**A look at crystals that contain silicon through their densities of states near the Fermi level**

None of the numbers in this table were measured. They are the densities of states near the Fermi level of 9 crystals that contain silicon, computed with WC in FLEUR MaX-R8.1. The atomic positions and cell shapes come from an earlier relaxation with PBE, a different method from the one used for the values themselves. Only the mean atomic mass does not come from the calculations, since it is determined by the formula.

```
crystal,structure,DOS within 0.2 eV of the Fermi level (states/eV per atom),mean atomic mass (u)
HfTa2Si6,C222,0.215,79
VW2Si5Ge,Cm,0.326,70
Pt2Si,P6_3/mmc,0.408,139
CaCuSi,P-62m,0.504,44
CoAuSi4,R-3m,0.362,61
CoPt3Si3Ge,Pm,0.297,100
TiSi2,Cmcm,0.272,35
Ni3IrSi4,Pm,0.275,60
SiGe2Pb3,P3m1,0.161,132
```

The density of states near the Fermi level ranges from 0.161 states/eV per atom for SiGe2Pb3 up to 0.504 states/eV per atom for CaCuSi. Among these crystals, no consistent link between the mean atomic mass and the density of states near the Fermi level stands out.